Lattice parameter a and minimum direct gap for a set of crystals of space group R-3m that contain sulfur

We calculated the lattice parameter a and minimum direct gap for 8 crystals of space group R-3m that contain sulfur and collected the results in the table below. The method was WC, and the program was GPAW.

```
crystal   a (Å)  minimum direct gap (eV)
Mg2SeS   3.7630                    2.689
LuAgS2   3.8938                    2.144
KLuS2    3.9110                    2.988
MgS2     3.9357                    0.983
CdSnS2   3.9707                    0.616
CdPbS2   3.9952                    1.015
RbBiS2   4.1204                    1.643
RbLaS2   4.2667                    2.711
```

We also compared the minimum direct gap with the lattice parameter a, but in this table the two showed no clear relation.